For 7 indium-doped crystals, the change in volume per atom, distance to the site's neighbours and substitution energy given below were calculated with PET-OMat-S using UPET.

| crystal | crystal structure | defect | change in volume (%) | mean distance to neighbours (Å) | substitution energy (eV) |
|---|---|---|---|---|---|
| Na3Sn | I4/mmm | In-doped, cell of 32 atoms | 0.8 | 3.47 | 0.371 |
| KHgSb | P-6m2 | In-doped, cell of 24 atoms | 1.4 | 2.84 | 0.287 |
| Ge3Sn2 | Cm | In-doped, cell of 30 atoms | 1.3 | 2.72 | 0.396 |
| Si7Ge9 | P3m1 | In-doped, cell of 48 atoms | 1.0 | 2.58 | 0.968 |
| Si3Ge | P-6m2 | In-doped, cell of 32 atoms | 2.1 | 2.55 | 1.123 |
| ZrNbO4 | P-4m2 | In-doped, cell of 24 atoms | 1.0 | 2.15 | 4.303 |
| AlN | zinc blende | In-doped, cell of 54 atoms | 1.6 | 2.11 | 3.600 |

- The distance to the site's neighbours ranges from 2.11 Å for In-doped AlN to 3.47 Å for In-doped Na3Sn.
- The substitution energy broadly runs against the distance to the site's neighbours: crystals whose distance to the site's neighbours is larger mostly have a lower substitution energy.
- In-doped Na3Sn departs from this: its distance to the site's neighbours is larger than that of In-doped KHgSb (3.47 Å against 2.84 Å), yet its substitution energy is higher (0.371 eV against 0.287 eV).

All defects are neutral. Their energies are given for atoms exchanged with the pure elements.